**Calculated shear modulus, maximum zone-centre phonon frequency without LO shift and minimum optical phonon frequency of crystals that contain silicon**

PBE calculations performed in the unnamed code provide the shear modulus, maximum zone-centre phonon frequency without LO shift and minimum optical phonon frequency of the 11 crystals that contain silicon collected here.

| crystal | shear modulus (GPa) | max. phonon at Γ, no LO shift (cm⁻¹) | min. optical phonon at Γ (cm⁻¹) |
|---|---|---|---|
| CaZrSi2 (Amm2) | 61.4 | 375 | 170 |
| WMoSi4 (Cmmm) | 185.1 | 431 | 173 |
| Si2Ge3Sn (I-4m2) | 44.8 | 374 | 60 |
| Zr3Si3N8 (P-6) | 37.3 | 932 | -101 |
| MoSiC2 (P3m1) | 101.5 | 760 | 157 |
| BaAl4Si3 (P4/mmm) | 15.3 | 359 | 63 |
| SiO2 (P4_2/mnm) | 199.2 | 904 | 221 |
| SnSiO4 (P-3m1) | 24.1 | 1096 | -237 |
| HfWSi2 (P-6m2) | 75.5 | 390 | 107 |
| Si9Ge5 (R3m) | 57.5 | 482 | 46 |
| Hf3Si3N8 (P-6) | 44.0 | 942 | 27 |

Minimum optical phonon frequency and shear modulus are positively correlated in this set: crystals whose minimum optical phonon frequency is higher mostly have a higher shear modulus. The trend does not hold for BaAl4Si3 and Hf3Si3N8. Although the minimum optical phonon frequency of BaAl4Si3, 63 cm⁻¹, is higher than that of Hf3Si3N8, 27 cm⁻¹, the shear modulus of BaAl4Si3 (15.3 GPa) is lower than that of Hf3Si3N8 (44.0 GPa). CaZrSi2 and WMoSi4 have nearly the same minimum optical phonon frequency (170 cm⁻¹ and 173 cm⁻¹) but clearly different shear moduli (61.4 GPa and 185.1 GPa).

The table reports imaginary phonon frequencies with a negative sign. Their presence indicates that the structure as given is not a stable one.